For 12 crystals that contain arsenic, the bulk modulus, volume per atom and Young's modulus below were calculated with MACE-MPA-0 in MACE.

```
crystal,structure,bulk modulus (GPa),volume per atom (Å³),Young's modulus (GPa)
TiGe3As4O2,P1,23,23.46,36.5
CsCa4AsO3,P-6m2,35,26.19,39.7
InB4Sb4As,R3m,54,20.63,40.1
Al3As2PO12,C2,27,14.53,62.4
Ga3In3As5P,Cm,56,26.26,65.1
AlGa2Sb2As,P3m1,53,27.45,68.5
BaNi2AsP,Cmme,65,19.45,74.4
Li2NbAsO6,R3,74,10.85,80.8
Al2Ga2SbAs2P,Cm,67,24.20,82.6
Al6GaBAs8,P3m1,79,22.47,85.4
Ga5As4P,R3m,69,23.05,93.0
TiVAs,P4/nmm,127,15.41,133.3
```

Where the bulk modulus is higher, the Young's modulus is mostly higher as well. Compare CsCa4AsO3 and Al3As2PO12: the bulk modulus is 35 GPa against 27 GPa, the Young's modulus 39.7 GPa against 62.4 GPa, so CsCa4AsO3 combines a higher bulk modulus with a Young's modulus that is lower. The Young's modulus averages 54.9 GPa over the 4 crystals that contain oxygen and 80.3 GPa over all others.

These results do not establish that each crystal can be made, and some of them exist only on paper.